Below are the density of states near the Fermi level and maximum shift of a host atom of 8 point defects in crystals that contain niobium. They were calculated, not measured. The method was r2SCAN, and the program was the unnamed code.

| crystal | crystal structure | defect | DOS within 0.4 eV of the Fermi level (states/eV per atom) | max. shift of a host atom (Å) |
|---|---|---|---|---|
| TaNbP2 | Cm | H interstitial, cell of 37 atoms | 0.20 | 0.04 |
| Ta5NbN6 | Pm | N vacancy (site 1 of 6), cell of 23 atoms | 0.22 | 0.08 |
| HfTaNbC3 | Imm2 | Hf vacancy, cell of 29 atoms | 0.24 | 0.13 |
| HfTa2NbC4 | C2/m | Hf vacancy, cell of 31 atoms | 0.25 | 0.13 |
| NbC | rock salt | Nb vacancy, cell of 53 atoms | 0.31 | 0.07 |
| ScNbC2 | R-3m | Nb vacancy, −0.5% biaxial strain in the (0001) plane, cell of 27 atoms | 0.34 | 0.13 |
| TaNb3Se8 | P2/m | Se vacancy (site 4 of 4), cell of 23 atoms | 0.57 | 0.42 |
| Nb6BiSb | Pm-3 | Nb-on-Sb antisite, cell of 32 atoms | 0.65 | 0.02 |

The density of states near the Fermi level and the maximum shift of a host atom show no clear relation in this table. The maximum shift of a host atom ranges from 0.02 Å for the Nb-on-Sb antisite in Nb6BiSb to 0.42 Å for the Se vacancy in TaNb3Se8.